Calculated densities for crystals that contain sulfur

Below you'll find densities of 12 crystals that contain sulfur, as calculated with RPBE+D4 in VASP 6.6.1. Mean atomic masses are taken from the formulas rather than calculated.

\begin{tabular}{lrr}
\hline
crystal & density (g/cm³) & mean atomic mass (u) \\
\hline
PtS2 (CdI2 type) & 8.80 & 86.4 \\
PbS (CsCl type) & 8.50 & 119.6 \\
PbS (WC type) & 7.54 & 119.6 \\
TaS2 (CdI2 type) & 7.40 & 81.7 \\
EuS (rock salt) & 6.28 & 92.0 \\
CdS (rock salt) & 6.14 & 72.2 \\
CdS (WC type) & 5.84 & 72.2 \\
MnS (zinc blende) & 4.95 & 43.5 \\
CdS (wurtzite) & 4.76 & 72.2 \\
BaS (rock salt) & 4.21 & 84.7 \\
ZnS (wurtzite) & 4.18 & 48.7 \\
MgS (rock salt) & 2.76 & 28.2 \\
\hline
\end{tabular}

For MgS the density is 2.76 g/cm³, the lowest in the set, whereas PtS2 reaches 8.80 g/cm³, the highest. By and large, the density is higher for crystals whose mean atomic mass is higher. Not every crystal follows the trend. For BaS the mean atomic mass is 84.7 u, higher than the 72.2 u of CdS (rock salt), and still its density (4.21 g/cm³) is lower than that of CdS (rock salt) (6.14 g/cm³). Density is mean atomic mass over volume per atom. For BaS the volume per atom is 33.4 Å³, for CdS (rock salt) it is 19.5 Å³, and this difference is large enough that BaS comes out less dense despite its heavier atoms. If you take the 4 crystals that have the rock-salt structure, their density averages 4.85 g/cm³, while the rest come to 6.50 g/cm³.